This entry records lattice parameter a and maximum zone-centre phonon frequency without LO shift of 6 crystals with the cubic perovskite structure. The values were calculated with SevenNet-0+D3(BJ), using SevenNet.

| crystal | a (Å) | max. phonon at Γ, no LO shift (cm⁻¹) |
|---|---|---|
| NaTaO3 | 3.96 | 575.63 |
| CsBaI3 | 6.59 | 126.02 |
| CsCdCl3 | 5.28 | 209.89 |
| CsSrI3 | 6.37 | 131.79 |
| YAlO3 | 3.69 | 807.64 |
| KNbO3 | 4.04 | 469.91 |

The two rankings, by lattice parameter a and by maximum zone-centre phonon frequency without LO shift, ran exactly opposite. The 3 crystals that contain oxygen had a mean maximum zone-centre phonon frequency without LO shift of 617.73 cm⁻¹, the others one of 155.90 cm⁻¹. Of the crystals listed, YAlO3 had the highest maximum zone-centre phonon frequency without LO shift, 807.64 cm⁻¹, and CsBaI3 the lowest maximum zone-centre phonon frequency without LO shift, 126.02 cm⁻¹.